## Computed band gaps across a set of crystals that contain sulfur

This table reports the band gaps of 18 crystals that contain sulfur, calculated with PBE0 using VASP. For every crystal, the structure entering these calculations had first been relaxed with PBEsol. Unlike the other columns, the mean atomic mass comes from the formula alone, not from the calculations.

```
crystal	structure	band gap (eV)	mean atomic mass (u)
CdHgTeS	P3m1	0.6	118.16
Cd2HgTeS2	P3m1	0.9	102.86
Cd2HgSeS2	P3m1	1.6	94.75
ZnHgSeS	P3m1	1.4	94.25
ZnCdHg2S4	Amm2	2.1	88.40
OsS2	Pnnm	1.6	84.78
Zn4Te3S	Pmm2	2.6	84.55
Zn4Te2SeS	Amm2	2.3	78.47
MgHgS2	P-4m2	2.9	72.25
CuInS2	P3m1	2.0	60.62
Mg2Cd2SeS3	P3m1	3.6	56.07
ScTi2TlS6	Pmm2	1.5	53.74
Sc2Cu2SeS3	C2	2.9	49.02
ZnGa2S4	Ama2	3.4	47.58
Mg4TeSeS2	P3m1	3.0	45.99
LiAgS2	Pnnm	1.7	44.73
Na2MgSeS	I2_12_12_1	4.2	36.26
Na2S	antifluorite	4.2	26.01
```

- Moving to entries with a larger band gap, one usually finds that the mean atomic mass is lower.
- This does not hold for MgHgS2 compared with LiAgS2. With a larger band gap, 2.9 eV versus 1.7 eV, MgHgS2 nonetheless has a higher mean atomic mass, 72.25 u versus 44.73 u.
- ZnCdHg2S4 and ScTi2TlS6 provide a further exception: with 2.1 eV, the band gap of ZnCdHg2S4 is larger than the 1.5 eV of ScTi2TlS6, while the mean atomic mass of ZnCdHg2S4, at 88.40 u, is higher than that of ScTi2TlS6 (53.74 u).
- Averaged over the 4 entries that contain magnesium, the band gap is 3.4 eV, whereas the remaining crystals average 2.1 eV.